Calculated values: net spin moments per atom of crystals that contain germanium

The table below lists net spin moments per atom for 8 crystals that contain germanium, calculated with RPBE in GPAW. All calculations use structures relaxed previously with PBE. The mean atomic mass is not a calculated result. It follows directly from the formula.

```
crystal	structure	mean atomic mass (u)	net moment per atom (μB)
FeGe	C2/m	64.2	0.7
TaFeGe2O6	Fm-3m	47.8	0.1
FeGe	P2_13	64.2	0.5
V4GeS8	F-43m	41.0	0.3
FeGe	P6/mmm	64.2	0.7
FeGe	NiAs type	64.2	0.8
Mn4GeS8	F-43m	42.2	0.3
Co8Si3Ge	Pm	52.4	0.3
```

The net spin moment per atom of FeGe (NiAs type) is the largest in the set (0.8 μB), and that of TaFeGe2O6 is the smallest (0.1 μB). Mean atomic mass tends to follow net spin moment per atom: the entries with a larger net spin moment per atom mostly show a higher mean atomic mass.

The tendency breaks for V4GeS8 and TaFeGe2O6. Although the net spin moment per atom of V4GeS8 (0.3 μB) is larger than that of TaFeGe2O6 (0.1 μB), the mean atomic mass of V4GeS8 (41.0 u) is lower than that of TaFeGe2O6 (47.8 u). For the 5 entries that contain iron, the average net spin moment per atom comes to 0.6 μB, and for the remainder to 0.3 μB.